Formation energy and net spin moment per atom for a set of crystals of four elements

This table holds 13 crystals of four elements. For each one it gives the formation energy and net spin moment per atom, as calculated with PBE in Quantum ESPRESSO 7.5.

```
crystal,formation energy (eV/atom),net moment per atom (μB)
Mn2CuAgAs2 (P2_1/m),0.0023,0.00
Na2MnZnBi2 (P-4m2),-0.1445,0.00
Cs2Mn3SeN2 (P6/mmm),0.0873,1.72
Ti2Nb3CrN6 (Cm),-1.1476,0.15
RbIn2MoF6 (Fm-3m),-2.0676,0.30
Li3Ni2SbO6 (C2/m),-1.3924,0.33
Sr2MnCrO6 (P4/mmm),-2.3147,0.50
TiNb2RuO8 (P2/m),-2.3273,0.04
YFeAsS (P4/nmm),-0.9052,0.48
LaSc2FeO6 (R32),-2.7999,0.50
SrRu2PbO6 (P4/mmm),-1.3169,0.38
HfTiNb2O8 (Cmm2),-2.8643,0.16
K4PtMoF12 (R-3m),-2.4089,0.11
```

The formation energy does not follow the net spin moment per atom in any clear way here. The formation energy ranges from −2.8643 eV/atom for HfTiNb2O8 to 0.0873 eV/atom for Cs2Mn3SeN2. Split the table in two. The 4 crystals that contain manganese have a mean formation energy of −0.5924 eV/atom. The remaining ones average −1.9145 eV/atom.